### Crystals that contain phosphorus compared by band gaps

The values below are calculated with HSE06+D3(BJ) in the unnamed plane-wave code and cover the band gaps of 7 crystals that contain phosphorus. We use crystal structures that were previously relaxed with r2SCAN. Only the mean atomic mass derives from the formula itself, not from the calculations.

\begin{tabular}{lrr}
\hline
crystal & mean atomic mass (u) & band gap (eV) \\
\hline
SrZn2P2 (P-3m1) & 56.1 & 1.47 \\
SrCaZn4P4 (C2/m) & 51.3 & 1.49 \\
CaZn2P2 (P-3m1) & 46.6 & 1.51 \\
Al4GaAsP4 (R3m) & 37.6 & 2.08 \\
Ti3Ag2P6TeO24 (R3) & 29.4 & 3.42 \\
Ti3CuAgP6TeO24 (R3) & 28.1 & 2.57 \\
Ti3Cu2P6TeO24 (R3) & 26.9 & 2.12 \\
\hline
\end{tabular}

The band gap ranges from 1.47 eV for SrZn2P2 to 3.42 eV for Ti3Ag2P6TeO24. The band gap mostly decreases as the mean atomic mass increases: a higher mean atomic mass usually comes with a smaller band gap. Compared with Ti3Cu2P6TeO24, Ti3Ag2P6TeO24 has a higher mean atomic mass (29.4 u against 26.9 u) but a larger band gap (3.42 eV against 2.12 eV), contrary to the trend. The 3 crystals that contain tellurium have a mean band gap of 2.70 eV, and the others one of 1.64 eV.